The table lists the effective electron mass and formation energy of 8 crystals that contain nitrogen. All values were calculated with PBE in VASP 6.6.1.

| crystal | structure | electron mass (mₑ) | formation energy (eV/atom) |
|---|---|---|---|
| Ga3AlN4 | Cm | 0.20 | −0.698 |
| Sc2GaN3 | P3m1 | 0.25 | −1.232 |
| YScAlN3 | C2/c | 0.32 | −1.414 |
| YSc2GaN4 | R3m | 0.34 | −1.325 |
| Sc3Al2N5 | R-3m | 0.34 | −1.563 |
| YSc2AlIn2N6 | C2 | 0.50 | −0.915 |
| Y3Al3InSbN8 | Pm | 0.69 | −0.921 |
| Nb3Al3N8 | Pm | 1.06 | −0.993 |

Of all crystals here, Ga3AlN4 has the highest formation energy, with −0.698 eV/atom. At the other end is Sc3Al2N5, with −1.563 eV/atom. Knowing the effective electron mass of a crystal here says little about its formation energy. The mean formation energy is −1.290 eV/atom for the 5 crystals that contain scandium. It is −0.871 eV/atom for the remaining ones. Calculations of this kind cannot tell whether each crystal can be made. Some of them are known only on paper.